### Computed minimum direct gaps of crystals that contain strontium

Here are minimum direct gaps for 6 crystals that contain strontium. The calculations used DD-RSH-CAM and were carried out in VASP. The structures used here come from an earlier relaxation with PBEsol. Unlike the other columns, the mean atomic mass needs no calculation. It is fixed by the formula.

| crystal | structure | minimum direct gap (eV) | mean atomic mass (u) |
|---|---|---|---|
| SrTiO3 | R3c | 4.72 | 37 |
| Sr3ZrTi2O9 | P-3m1 | 5.02 | 40 |
| SrZrO3 | R3c | 6.90 | 45 |
| SrSnO3 | R-3c | 5.02 | 51 |
| Sr2ScBiO6 | R-3 | 5.09 | 53 |
| SrHfO3 | R-3c | 7.21 | 63 |

The minimum direct gap ranges from 4.72 eV for SrTiO3 to 7.21 eV for SrHfO3. Crystals with a higher mean atomic mass mostly have a larger minimum direct gap as well. SrSnO3 and SrZrO3 run against this tendency. The mean atomic mass of SrSnO3 is higher, at 51 u against 45 u. Yet its minimum direct gap is smaller, at 5.02 eV against 6.90 eV.